**Computed surface energy and mean nearest-neighbour distance of selected films with (110) faces**

For 6 films with (110) faces, the surface energy and mean nearest-neighbour distance were calculated with SevenNet-0, using SevenNet, and are summarised in the table.

```
crystal        crystal structure   film  surface energy (J/m²)  mean nearest-neighbour distance (Å)
NiPt(110)                 P4/mmm  3.8 Å                  2.003                                 2.54
In2Ge2O7(110)               C2/m  5.3 Å                  0.790                                 1.84
ThSiO4(110)             I4_1/amd  5.0 Å                  1.082                                 1.77
SrCd(110)              CsCl type  8.4 Å                  0.268                                 3.44
Ti2N2O(110)               Cmc2_1  5.1 Å                  0.924                                 1.82
ZrTiCN(110)               P4/mmm  4.5 Å                  1.265                                 2.08
```

At the ends of the range of the mean nearest-neighbour distance stand SrCd(110) (3.44 Å) and ThSiO4(110) (1.77 Å). Within this set, the surface energy cannot be inferred from the mean nearest-neighbour distance, as no clear relation between them is seen.